**Computed mean nearest-neighbour distance and work function for a set of films that contain barium**

Listed in this table are 6 films that contain barium, together with their mean nearest-neighbour distance and work function. All values were calculated with PBEsol using the unnamed code.

```
crystal          crystal structure                     film  mean nearest-neighbour distance (Å)  work function (eV)
BaPb3(0001)                   R-3m                    5.7 Å                                3.307                 2.7
Ba5Pb9Sb6(0001)                  –  14 Å, Sb at the surface                                3.300                 3.5
Ba5Sn6Pb9(0001)                  –  14 Å, Sn at the surface                                3.279                 3.3
BaAu5(10-10)                P6/mmm                    8.0 Å                                2.821                 4.4
BaPtSi3(100)                  I4mm                   11.0 Å                                2.598                 3.6
BaB6(110)                    Pm-3m                   15.0 Å                                1.905                 4.6
```

As a rule, the mean nearest-neighbour distance and the work function move in opposite directions in this table, although individual crystals may depart from this. An exception is found in Ba5Pb9Sb6(0001) and Ba5Sn6Pb9(0001). The mean nearest-neighbour distance of Ba5Pb9Sb6(0001) is larger (3.300 Å against 3.279 Å), but its work function, at 3.5 eV, is larger than that of Ba5Sn6Pb9(0001), at 3.3 eV. The work function of BaPb3(0001) is 2.7 eV, that of Ba5Pb9Sb6(0001) is 3.5 eV, even though the two crystals hardly differ in mean nearest-neighbour distance (3.307 Å and 3.300 Å).